**Minimum direct gaps of crystals that contain tin**

Below are the minimum direct gaps of 10 crystals that contain tin. The values are results of PBE calculations carried out with GPAW. The mean atomic mass given in the table is obtained from the formula, not from the calculations.

```
crystal     structure  minimum direct gap (eV)  mean atomic mass (u)
Tl2CdSnTe4      I-42m                     0.55                 143.8
SiSnSe4          Fmm2                     0.98                  77.1
ZnAg2SnS4       I-42m                     0.19                  66.0
CdSnO2             Pm                     0.66                  65.8
HfSn3O8         P-4m2                     1.25                  55.2
SnPS3          P2_1/c                     1.88                  49.2
Sr2ZrSnO6       Fm-3m                     3.97                  48.1
WSiSnO6            R3                     1.74                  47.4
GeSnO4       P2_12_12                     1.05                  42.6
GeSnC14         P-42m                     1.90                  22.5
```

Sr2ZrSnO6 has the largest minimum direct gap (3.97 eV) and ZnAg2SnS4 the smallest (0.19 eV). Crystals with a larger minimum direct gap mostly have a lower mean atomic mass. SnPS3 has a larger minimum direct gap than GeSnO4 (1.88 eV against 1.05 eV), but its mean atomic mass is higher (49.2 u against 42.6 u).